The table lists the surface energy, mean nearest-neighbour distance and ionisation energy of 9 films that contain germanium. All values were calculated with PBEsol in VASP.

| crystal | crystal structure | film | surface energy (J/m²) | mean nearest-neighbour distance (Å) | ionisation energy (eV) |
|---|---|---|---|---|---|
| Ge2SiN4(010) | P2_1/m | 6.0 Å | 2.3 | 1.7253 | 6.258 |
| Ge2N2O(010) | Cmc2_1 | 5.8 Å | 1.6 | 1.7581 | 6.444 |
| MgGeO3(11-20) | R-3 | 9.9 Å | 1.5 | 1.8795 | 6.951 |
| ZrGeO4(010) | Cmmm | 10.0 Å | 1.3 | 1.9445 | 6.963 |
| TiGeO4(001) | P2_1/c | 9.8 Å | 1.2 | 1.8397 | 6.826 |
| Si2GeSnC2(11-20) | P3m1 | 5.2 Å | 1.1 | 1.9690 | 4.568 |
| CdGeN2(11-20) | P3m1 | 9.9 Å | 0.6 | 1.9097 | 4.992 |
| Si2GeC(11-20) | P3m1 | 3.4 Å | 0.5 | 1.9208 | 4.899 |
| Zn2GeSn2O8(100) | C2/m | 15.6 Å | 0.3 | 1.9430 | 7.310 |

There is no clear trend between surface energy and ionisation energy in this set of crystals. The ionisation energy is highest for Zn2GeSn2O8(100), at 7.310 eV. It is lowest for Si2GeSnC2(11-20), at 4.568 eV. Of the crystals in the table, 5 contain oxygen. On average, their ionisation energy is 6.899 eV. For the remaining ones it is 5.179 eV.